For 8 crystals of four elements we computed the Poisson's ratios at the SevenNet-l3i5 level in SevenNet. The results are given in the following table. The mean atomic mass column is derived from the formula alone and is not part of the computed results.

| crystal | structure | mean atomic mass (u) | Poisson's ratio |
|---|---|---|---|
| CoPt2W2Si4 | P3m1 | 103.23 | 0.434 |
| Pd2PtIrSi4 | Pm | 89.06 | 0.393 |
| ZrHfWN3 | P3m1 | 82.60 | 0.391 |
| Fe2Ni8PdPt | Pm | 73.56 | 0.348 |
| La2TiSnO6 | R-3 | 54.04 | 0.335 |
| CsRb3K2Br6 | Cmmm | 78.91 | 0.331 |
| Na3Ga2Tl3N6 | P-6 | 64.69 | 0.315 |
| Ti2SiGeO8 | Immm | 27.04 | 0.271 |

The highest Poisson's ratio in the table belongs to CoPt2W2Si4 (0.434), and the lowest to Ti2SiGeO8 (0.271). Broadly speaking, the crystals whose Poisson's ratio is higher are also the ones whose mean atomic mass is higher. One exception is Fe2Ni8PdPt compared with CsRb3K2Br6: Fe2Ni8PdPt has the higher Poisson's ratio of the two (0.348 against 0.331), yet its mean atomic mass is lower (73.56 u against 78.91 u). The 3 crystals that contain platinum have a mean Poisson's ratio of 0.392, compared with 0.329 for the others.